The bulk modulus and elastic constant C44 of crystals of the CsCl type that contain mercury

In the table, 6 crystals of the CsCl type that contain mercury appear with their bulk modulus and elastic constant C44. Each value was calculated with PBEsol in VASP 6.6.1.

| crystal | bulk modulus (GPa) | C44 (GPa) |
|---|---|---|
| NaHg | 23 | 17.43 |
| TlHg | 37 | 6.52 |
| CaHg | 43 | 31.51 |
| MgHg | 56 | 25.16 |
| YHg | 74 | 39.73 |
| LuHg | 82 | 46.72 |

- Of all entries, LuHg had the highest bulk modulus (82 GPa) and NaHg the lowest bulk modulus (23 GPa).
- As a rule, though not without exceptions, the crystals with the higher bulk modulus were also those with the higher elastic constant C44.
- Comparing TlHg with NaHg gave a counterexample. The bulk modulus of TlHg, 37 GPa, was higher than that of NaHg, 23 GPa, whereas its elastic constant C44, 6.52 GPa, was lower than the 17.43 GPa found for NaHg.